The table below lists the gap between filled and empty levels and outward shift of the neighbours of 8 point defects in crystals that contain gold, all calculated with PBE in VASP.

| crystal | crystal structure | defect | gap between filled and empty levels (eV) | mean outward shift of neighbours (Å) |
|---|---|---|---|---|
| K4AgAuSb2 | C2/m | Au-on-Ag antisite, cell of 32 atoms | 1.04 | -0.031 |
| ScInAu2O4 | P-3m1 | O vacancy (next to 1 Au and 3 Sc), cell of 31 atoms | 0.53 | -0.197 |
| Rb3K3Au2O2 | P-4m2 | K-on-Rb antisite (site 1 of 2), cell of 30 atoms | 0.23 | -0.079 |
| CuAuO | Cmme | Au-on-Cu antisite, cell of 24 atoms | 0.16 | 0.176 |
| AlAuC2N4 | C2/m | N vacancy (site 1 of 2), cell of 23 atoms | 0.00 | 0.064 |
| AuAsO4 | C2/c | Au vacancy, cell of 35 atoms | 0.00 | -0.165 |
| InAuSe2 | – | Au vacancy, sheet, cell of 35 atoms | 0.00 | -0.258 |
| YMgAuPb | I-4m2 | Mg-on-Pb antisite, −1% biaxial strain in the (001) plane, cell of 32 atoms | 0.00 | -0.007 |

The gap between filled and empty levels does not follow the outward shift of the neighbours in any recognisable way here.